Table of shear modulus and c-axis Drude plasma energy for crystals that contain titanium

The following entries cover 7 crystals that contain titanium. Their shear modulus and c-axis Drude plasma energy are calculated values, obtained with PBEsol in the unnamed code.

```
crystal           shear modulus (GPa)  c-axis Drude plasma energy (eV)
TiAgRuW (P4mm)                   69.8                            2.129
TiVSi (P4/nmm)                   55.1                            2.785
TiVGe (I4/mmm)                   63.7                            3.363
Ti2CuRh (P4mm)                   64.0                            3.457
Ti2AlMo (P4/mmm)                 61.9                            3.484
Ti2GaCu (I4/mmm)                 42.5                            4.093
TiAlAg2 (P4mm)                   48.3                            4.503
```

The shear modulus ranges from 42.5 GPa for Ti2GaCu to 69.8 GPa for TiAgRuW. Crystals with a higher c-axis Drude plasma energy tend to have a lower shear modulus, although the relation is not strict. Compared with TiVSi, Ti2CuRh has the higher c-axis Drude plasma energy (3.457 eV against 2.785 eV) and yet the higher shear modulus (64.0 GPa against 55.1 GPa).